This table reports calculated distance to the site's neighbours and change in volume per atom for 10 point defects in crystals that contain bismuth. The calculations were made with MACE-MPA-0 in MACE.

| crystal | crystal structure | defect | mean distance to neighbours (Å) | change in volume (%) |
|---|---|---|---|---|
| Rh2Bi | antifluorite | Al-doped, cell of 24 atoms | 2.53 | -2.51 |
| Bi3SbSe3 | P2_1/m | Mg-doped, cell of 28 atoms | 2.88 | 3.31 |
| CaBi2O4 | Imma | Ge-doped, cell of 28 atoms | 1.82 | -3.38 |
| Al4Bi2O9 | Pbam | Cd-doped, cell of 30 atoms | 2.25 | -0.77 |
| Mg2BiAsO6 | Cmcm | S-doped, cell of 40 atoms | 2.50 | 2.92 |
| AlFeBi2O6 | R3 | Ge-doped, cell of 40 atoms | 1.95 | 0.62 |
| YPtBi | half-Heusler | Si-doped, cell of 24 atoms | 2.66 | -2.06 |
| RbBi2 | cubic Laves | 25% Cd | 3.29 | -4.75 |
| Bi2Te | P-3m1 | Fe-doped, cell of 36 atoms | 2.71 | -3.42 |
| BiSeO | I4/mmm | S-doped, cell of 30 atoms | 2.25 | -0.92 |

- No clear trend links the changes in volume per atom in the table to the distances to the site's neighbours.
- Among these crystals, the change in volume per atom reaches its maximum of 3.31 % for Mg-doped Bi3SbSe3 and its minimum of -4.75 % for RbBi2 with 25% Cd.
- The change in volume per atom does not separate Ge-doped CaBi2O4 and Fe-doped Bi2Te (-3.38 % against -3.42 %), but the distance to the site's neighbours does, at 1.82 Å and 2.71 Å.